# Densities of states near the Fermi level for crystals of space group R32

Calculated densities of states near the Fermi level of 15 crystals of space group R32 are given below. Method: PBE. Program: VASP. Mean atomic mass: from the formula, not from the calculations.

```json
[
  {"crystal": "Nb3Al2W3", "DOS within 0.2 eV of the Fermi level (states/eV per atom)": 0.96, "mean atomic mass (u)": 110.5},
  {"crystal": "NaLiNb2Se6", "DOS within 0.2 eV of the Fermi level (states/eV per atom)": 0.21, "mean atomic mass (u)": 69.0},
  {"crystal": "Al3S2", "DOS within 0.2 eV of the Fermi level (states/eV per atom)": 0.37, "mean atomic mass (u)": 29.0},
  {"crystal": "Mg5Au", "DOS within 0.2 eV of the Fermi level (states/eV per atom)": 0.31, "mean atomic mass (u)": 53.1},
  {"crystal": "Hg5Sn", "DOS within 0.2 eV of the Fermi level (states/eV per atom)": 0.35, "mean atomic mass (u)": 186.9},
  {"crystal": "Ge5Sn", "DOS within 0.2 eV of the Fermi level (states/eV per atom)": 0.50, "mean atomic mass (u)": 80.3},
  {"crystal": "Mg3S2", "DOS within 0.2 eV of the Fermi level (states/eV per atom)": 0.41, "mean atomic mass (u)": 27.4},
  {"crystal": "Ni3Se2", "DOS within 0.2 eV of the Fermi level (states/eV per atom)": 0.45, "mean atomic mass (u)": 66.8},
  {"crystal": "V3S2", "DOS within 0.2 eV of the Fermi level (states/eV per atom)": 1.23, "mean atomic mass (u)": 43.4},
  {"crystal": "Li5As", "DOS within 0.2 eV of the Fermi level (states/eV per atom)": 0.36, "mean atomic mass (u)": 18.3},
  {"crystal": "Sc2NbPbO6", "DOS within 0.2 eV of the Fermi level (states/eV per atom)": 0.53, "mean atomic mass (u)": 48.6},
  {"crystal": "Ta3Nb3Pb2", "DOS within 0.2 eV of the Fermi level (states/eV per atom)": 1.13, "mean atomic mass (u)": 154.5},
  {"crystal": "Au5Sn", "DOS within 0.2 eV of the Fermi level (states/eV per atom)": 0.29, "mean atomic mass (u)": 183.9},
  {"crystal": "Ni3S2", "DOS within 0.2 eV of the Fermi level (states/eV per atom)": 0.42, "mean atomic mass (u)": 48.0},
  {"crystal": "Zn5In", "DOS within 0.2 eV of the Fermi level (states/eV per atom)": 0.24, "mean atomic mass (u)": 73.6}
]
```

Density of states near the Fermi level: maximum 1.23 states/eV per atom (V3S2), minimum 0.21 states/eV per atom (NaLiNb2Se6). The data show no clear dependence of density of states near the Fermi level on mean atomic mass.